## Calculated ionisation energy, surface energy, minimum direct gap and electron affinity for films that contain indium

I ran r2SCAN+D3(BJ) calculations in the unnamed plane-wave code on 15 films that contain indium, and the table below collects their ionisation energy, surface energy, minimum direct gap and electron affinity.

```
crystal            crystal structure    film  ionisation energy (eV)  surface energy (J/m²)  minimum direct gap (eV)  electron affinity (eV)
InGaZnO4(11-20)                  R3m   6.6 Å                   6.514                   1.40                      2.2                    4.39
YGaIn2N4(010)                     Cm   5.4 Å                   4.561                   1.55                      0.8                    3.76
Lu3InN4(010)                    C2/m   6.7 Å                   3.784                   2.61                      0.9                    2.86
ScInCu2O4(11-20)               P-3m1   8.1 Å                   4.310                   1.33                      0.8                    3.56
In6SbAs2P3(10-10)               P31m   6.5 Å                   5.379                   0.69                      1.6                    4.20
GaInAsP(11-20)                   R3m   8.3 Å                   5.345                   0.83                      1.7                    3.86
Al2InAsN2(11-20)                P3m1   7.0 Å                   4.811                   0.82                      0.4                    4.44
InCuSe2(110)                   I-42d  10.2 Å                   5.125                   0.56                      0.8                    4.31
AlGaInAs3(010)                  Imm2  10.4 Å                   5.193                   0.85                      1.4                    4.16
ScInN2(11-20)                   R-3m  14.8 Å                   4.286                   2.61                      0.8                    3.47
ZnAlInO4(11-20)                  R3m   6.6 Å                   6.454                   1.47                      2.4                    4.07
GaInS3(11-20)                    R3c   9.5 Å                   6.781                   0.56                      1.5                    5.28
AlInBiAs(11-20)                  R3m  20.1 Å                   4.682                   0.62                      0.5                    4.23
GaInP2(11-20)                   P3m1  10.0 Å                   5.493                   0.78                      1.9                    3.81
GaIn2AsP2(010)                    Cc  12.3 Å                   5.368                   0.83                      1.5                    4.01
```

Crystals with a larger electron affinity mostly have a lower surface energy, though not in every case. I note an exception in InGaZnO4(11-20) and GaInP2(11-20). The electron affinity is 4.39 eV for InGaZnO4(11-20) and 3.81 eV for GaInP2(11-20), and the surface energy is 1.40 J/m² and 0.78 J/m², so the surface energy of InGaZnO4(11-20) is higher. Likewise, Al2InAsN2(11-20) and AlInBiAs(11-20) do not follow the pattern. The larger electron affinity belongs to Al2InAsN2(11-20) (4.44 eV vs. 4.23 eV for AlInBiAs(11-20)), while the surface energy of Al2InAsN2(11-20), 0.82 J/m², is higher than that of AlInBiAs(11-20), 0.62 J/m². With electron affinities of 4.39 eV and 4.31 eV, InGaZnO4(11-20) and InCuSe2(110) are almost alike. Their surface energies, 1.40 J/m² and 0.56 J/m², are not. The crystals that contain nitrogen, 4 in number, average 1.90 J/m² in surface energy, while the rest average 0.90 J/m².